### Calculated minimum direct gaps for crystals that contain oxygen

This table holds the calculated minimum direct gaps of 6 crystals that contain oxygen. The calculations were done in GPAW 26.7.0 at the RPBE level. The atomic positions and cell shapes were relaxed with LDA first. Unlike the other columns, the mean atomic mass is simply worked out from the formula.

```
crystal            minimum direct gap (eV)  mean atomic mass (u)
WO3 (P-42_1m)                          0.9                 57.96
ZrTiSn2O6 (P4mm)                       1.7                 47.25
SnSiO4 (P-6m2)                         3.1                 35.13
YNbSiGeO8 (I-4m2)                      3.3                 34.21
MgGe2O4 (Imma)                         2.3                 33.37
MoO3 (Pna2_1)                          1.4                 35.99
```

Crystals with a higher mean atomic mass mostly have a smaller minimum direct gap. ZrTiSn2O6 and MoO3 go against this tendency. With a mean atomic mass of 47.25 u, ZrTiSn2O6 is above MoO3 (35.99 u), while the minimum direct gap of ZrTiSn2O6, 1.7 eV, is larger than that of MoO3, 1.4 eV. YNbSiGeO8 has the largest minimum direct gap of all entries (3.3 eV), while WO3 has the smallest (0.9 eV).